## Calculated maximum atomic spin moment and maximum gap near the Fermi level of point defects in crystals that contain oxygen

Below are the maximum atomic spin moment and maximum gap near the Fermi level of 10 point defects in crystals that contain oxygen. All values were calculated with PBEsol in CP2K 2026.2. The structures had been relaxed beforehand with r2SCAN.

| crystal | crystal structure | defect | max. spin moment of an atom (μB) | max. gap near the Fermi level (eV) |
|---|---|---|---|---|
| Ba2ZnWO6 | Fm-3m | W-on-Zn antisite, cell of 40 atoms | 1.393 | 1.93 |
| Ta3NbN4O4 | Cm | 25% C | 0.531 | 1.15 |
| NbGaO4 | C2/m | Pb-doped, cell of 36 atoms | 0.450 | 1.70 |
| Al2SiO5 | P-1 | Zn-doped, cell of 32 atoms | 0.322 | 4.98 |
| Mg2ZnCdS2O2 | Pm | 25% N | 0.740 | 0.37 |
| BPO4 | I-4 | Si-doped, cell of 30 atoms | 0.214 | 7.04 |
| BiFeO3 | R3c | Pt-doped, cell of 40 atoms | 3.888 | 0.66 |
| LaAlO3 | R-3c | Ag-doped, cell of 40 atoms | 0.678 | 2.68 |
| ScNbO4 | P2/c | Sn-doped, cell of 48 atoms | 0.230 | 3.44 |
| Nb2O5 | Pbam | Sn-doped, cell of 28 atoms | 0.635 | 2.23 |

- Si-doped BPO4 had the largest maximum gap near the Fermi level, 7.04 eV, and Mg2ZnCdS2O2 with 25% N the smallest, 0.37 eV.
- A larger maximum gap near the Fermi level tended to go with a smaller maximum atomic spin moment.
- A counterexample was Ag-doped LaAlO3 compared with Pb-doped NbGaO4. Its maximum gap near the Fermi level of 2.68 eV exceeded the 1.70 eV of Pb-doped NbGaO4, but its maximum atomic spin moment of 0.678 μB was larger than the 0.450 μB of Pb-doped NbGaO4.
- A further exception appeared when the W-on-Zn antisite in Ba2ZnWO6 was compared with Ta3NbN4O4 with 25% C. Despite the larger maximum gap near the Fermi level of the W-on-Zn antisite in Ba2ZnWO6 (1.93 eV, against 1.15 eV for Ta3NbN4O4 with 25% C), the maximum atomic spin moment of the W-on-Zn antisite in Ba2ZnWO6 came out larger: 1.393 μB for the W-on-Zn antisite in Ba2ZnWO6 and 0.531 μB for Ta3NbN4O4 with 25% C.